Below you'll find 10 films with (110) faces that contain carbon with their work function and surface energy. These are calculated values. The method was PBEsol, run in VASP.

\begin{tabular}{lrrrr}
\hline
crystal & crystal structure & film & work function (eV) & surface energy (J/m²) \\
\hline
ZrTaCN(110) & P4/mmm & 4.5 Å & 2.914 & 1.8 \\
ZrHfC2(110) & P4/mmm & 7.0 Å & 3.893 & 1.9 \\
Nb2Cr2CN(110) & P4mm & 4.3 Å & 4.048 & 2.2 \\
NbWC2(110) & P4/mmm & 6.6 Å & 4.084 & 1.6 \\
ZrHf2CN2(110) & I4mm & 4.5 Å & 2.627 & 1.9 \\
HfTiC2(110) & P4/mmm & 8.9 Å & 4.165 & 1.9 \\
ZrAlC2(110) & P4/mmm & 4.6 Å & 4.215 & 1.2 \\
TiTaC2(110) & P4/mmm & 10.9 Å & 3.772 & 1.8 \\
Th3B2C3(110) & P2/m & 13.0 Å & 2.821 & 1.2 \\
TaC(110) & rock salt & 7.9 Å & 4.103 & 3.6 \\
\hline
\end{tabular}

I see no clear relation between work function and surface energy in this table.